# Net spin moment per atom, degree of spin polarisation near the Fermi level and density of states near the Fermi level for a set of crystals that contain nickel

The table lists the net spin moment per atom, degree of spin polarisation near the Fermi level and density of states near the Fermi level of 11 crystals that contain nickel, calculated with r2SCAN in VASP 6.6.1. All structures used here had previously been relaxed with PBEsol. The mean atomic mass follows from the formula alone and does not come from the calculations.

```
crystal      structure  net moment per atom (μB)  degree of spin polarisation (%)  mean atomic mass (u)  DOS within 0.2 eV of the Fermi level (states/eV per atom)
CoNi6             C2/m                     0.856                               72                    59                                                       1.02
Co2NiCu          P-6m2                     1.071                               69                    60                                                       0.85
CoNi2Mo2          I4mm                     0.417                               39                    74                                                       0.81
Fe2Ni2Pt5Si     P4/mmm                     0.934                               58                   123                                                       0.79
Fe5Ni2            C2/m                     2.128                               65                    57                                                       0.74
Fe7Ni             Cmmm                     2.340                               60                    56                                                       0.72
Co2NiPd           Cmmm                     1.226                               64                    71                                                       0.72
Fe3Co2Ni3        P-4m2                     1.720                               59                    58                                                       0.71
FeNiPt2          P-6m2                     1.125                               54                   126                                                       0.71
Fe2Co2Ni           R3m                     1.922                               64                    58                                                       0.71
AlCoNiPt          Pmmm                     0.533                               52                    85                                                       0.47
```

The mean atomic mass and the net spin moment per atom broadly move in opposite directions: where the mean atomic mass is higher, the net spin moment per atom is mostly smaller. FeNiPt2 and CoNi6 go against this tendency. The mean atomic mass of FeNiPt2 is higher (126 u against 59 u), while its net spin moment per atom is larger: 1.125 μB against 0.856 μB. Likewise, the net spin moment per atom of Fe2Ni2Pt5Si is larger than that of CoNi2Mo2 (0.934 μB and 0.417 μB), even though Fe2Ni2Pt5Si has a higher mean atomic mass (123 u and 74 u).